Results for maximum shift of a host atom, outward shift of the neighbours and defect formation energy of point defects in crystals that contain hydrogen

The table lists the maximum shift of a host atom, outward shift of the neighbours and defect formation energy of 10 point defects in crystals that contain hydrogen, as calculated with SevenNet-0 in SevenNet.

| crystal | crystal structure | defect | max. shift of a host atom (Å) | mean outward shift of neighbours (Å) | defect formation energy (eV) |
|---|---|---|---|---|---|
| NbH2 | fluorite | H vacancy, cell of 23 atoms | 0.083 | −0.08 | −0.18 |
| PbHCl | P6_3/mmc | Cl vacancy, cell of 23 atoms | 0.086 | −0.01 | 2.45 |
| TiNbH4 | R-3m | Ti vacancy, cell of 23 atoms | 0.026 | 0.00 | 2.08 |
| CaH2 | Pnma | H vacancy (11-fold site), cell of 23 atoms | 0.089 | 0.00 | −0.23 |
| LaH2F | P6/mmm | F vacancy, cell of 31 atoms | 0.081 | 0.08 | 5.38 |
| Ba3Na2SrLi2H12 | P-4m2 | Li vacancy, cell of 39 atoms | 0.612 | 0.12 | 1.97 |
| Sr2AsH | P4/mmm | H vacancy, cell of 31 atoms | 0.125 | 0.13 | 0.84 |
| BaLiH3 | cubic perovskite | Li vacancy, cell of 39 atoms | 0.153 | 0.15 | 1.70 |
| ScHO2 | Pnma | H vacancy, cell of 31 atoms | 0.174 | 0.16 | 2.38 |
| AgHF2 | R-3m | Ag vacancy, cell of 31 atoms | 0.208 | 0.21 | 0.38 |

Crystals with a larger maximum shift of a host atom tend to have a larger outward shift of the neighbours as well. One exception is given by the H vacancy in NbH2, whose maximum shift of a host atom (0.083 Å) is larger than that of the Ti vacancy in TiNbH4 (0.026 Å) while its outward shift of the neighbours (−0.08 Å) is smaller than that of the Ti vacancy in TiNbH4 (0.00 Å). The Cl vacancy in PbHCl and the F vacancy in LaH2F also depart from the tendency. Although a larger maximum shift of a host atom is obtained for the Cl vacancy in PbHCl (0.086 Å, compared with 0.081 Å for the F vacancy in LaH2F), its outward shift of the neighbours of −0.01 Å is smaller than the 0.08 Å found for the F vacancy in LaH2F. Only neutral defects are treated, and the energies are stated for exchange of atoms with the pure elements.